# Computed layer spacing and mean nearest-neighbour distance, sheets that contain bismuth

I used UPET with PET-OMat-S+D3(BJ) to calculate the layer spacing and mean nearest-neighbour distance of the 12 sheets that contain bismuth in this table.

| crystal | form | layer spacing (Å) | mean nearest-neighbour distance (Å) |
|---|---|---|---|
| VBiC2 | 2 layers | 6.5726 | 2.017 |
| NbBiC2 | 2 layers | 6.8698 | 2.131 |
| BiSbS3 | 3 layers | 9.1654 | 2.733 |
| Bi2S3 | parallel, S over Bi | 9.2735 | 2.777 |
| InBi2SbTe3Se3 | 2 layers | 9.7166 | 2.868 |
| BiSbTeSe2 | turned 180°, Se over Te | 9.7775 | 2.904 |
| BiSbTe2S | 3 layers | 9.7485 | 2.961 |
| BiSb3Te5Se | 2 layers | 9.9326 | 2.971 |
| BiSbTe2Se | 3 layers | 9.8857 | 3.011 |
| BiSbI6 | 3 layers | 6.8699 | 3.041 |
| Bi3SbTe6 | 2 layers | 10.1626 | 3.059 |
| Bi2Te3 | turned 180°, Te over Bi | 10.3851 | 3.093 |

- Bi2Te3 has the largest mean nearest-neighbour distance in the table, 3.093 Å, and VBiC2 has the smallest mean nearest-neighbour distance, 2.017 Å.
- On the whole, the layer spacing is larger where the mean nearest-neighbour distance is larger.
- An exception is BiSbI6: its mean nearest-neighbour distance is larger than that of BiSbTeSe2 (3.041 Å against 2.904 Å), yet its layer spacing is smaller (6.8699 Å against 9.7775 Å).
- For BiSbTe2Se I get a mean nearest-neighbour distance of 3.011 Å and for BiSbI6 one of 3.041 Å, so nearly the same. Their layer spacings, 9.8857 Å and 6.8699 Å, are clearly apart.